The elastic constant C33, maximum zone-centre phonon frequency without LO shift, longitudinal speed of sound and basal-plane phonon-limited resistivity at 300 K given below for 10 crystals of three elements were obtained from PBEsol calculations performed with the unnamed plane-wave code.

| crystal | C33 (GPa) | max. phonon at Γ, no LO shift (cm⁻¹) | longitudinal speed of sound (km/s) | basal-plane phonon-limited resistivity at 300 K (μΩ cm) |
|---|---|---|---|---|
| TiNb2C3 (P-3m1) | 540 | 642.82 | 9.150 | 18.7 |
| Y3Mg2Zn (P-3m1) | 104 | 240.72 | 4.406 | 68.7 |
| ZrAlC2 (R-3m) | 313 | 631.22 | 7.802 | 18.2 |
| TiNbC2 (P4/mmm) | 676 | 622.00 | 9.533 | 16.5 |
| Ti3AlRu2 (P4/mmm) | 191 | 353.48 | 6.357 | 51.2 |
| VMo2N3 (R32) | 851 | 609.75 | 9.005 | 13.8 |
| Ti3MoN4 (P-6m2) | 828 | 595.84 | 9.331 | 41.3 |
| AlGaIr2 (P4/mmm) | 292 | 370.24 | 4.777 | 8.2 |
| ZrTiSi (P-62m) | 201 | 430.61 | 7.001 | 75.4 |
| TiCoAg2 (P4mm) | 143 | 277.26 | 4.567 | 37.5 |

In most cases, a crystal whose longitudinal speed of sound is higher also has a maximum zone-centre phonon frequency without LO shift that is higher. The trend does not hold for Ti3MoN4 and ZrAlC2. The longitudinal speed of sound is higher for Ti3MoN4 (9.331 km/s) than for ZrAlC2 (7.802 km/s), but the maximum zone-centre phonon frequency without LO shift of Ti3MoN4, 595.84 cm⁻¹, is lower than the 631.22 cm⁻¹ of ZrAlC2.

Taking the 3 entries that contain carbon separately, we obtain a mean maximum zone-centre phonon frequency without LO shift of 632.01 cm⁻¹, against 411.13 cm⁻¹ for the rest of the table. Across the table, the maximum zone-centre phonon frequency without LO shift is highest for TiNb2C3 (642.82 cm⁻¹) and lowest for Y3Mg2Zn (240.72 cm⁻¹).